We report the mean nearest-neighbour distance and formation energy of 11 crystals of space group Immm, calculated at the PBE level with CP2K 2026.2.

| crystal | mean nearest-neighbour distance (Å) | formation energy (eV/atom) |
|---|---|---|
| SnBi2SeS2 | 2.963 | -0.2098 |
| SnBi2S3 | 2.949 | -0.2037 |
| CuAg3Sn2 | 2.818 | 0.0874 |
| Cd7Se5S2 | 2.816 | -0.4888 |
| Ge7Se5S2 | 2.777 | -0.2429 |
| Y2Sc3N5 | 2.298 | -1.8555 |
| HfTa2C3 | 2.241 | -0.8683 |
| Y2Ga3N5 | 2.203 | -0.5991 |
| Sr2CuO3 | 2.166 | -2.0784 |
| La3Mo2N3O4 | 2.163 | -1.9831 |
| Si3GeO8 | 1.789 | -2.2660 |

The mean nearest-neighbour distance ranges from 1.789 Å for Si3GeO8 to 2.963 Å for SnBi2SeS2. As a general tendency, the mean nearest-neighbour distance is larger in crystals whose formation energy is higher. For CuAg3Sn2 and SnBi2SeS2 the pattern is reversed: CuAg3Sn2 leads in formation energy (0.0874 eV/atom against -0.2098 eV/atom), yet its mean nearest-neighbour distance is smaller (2.818 Å against 2.963 Å).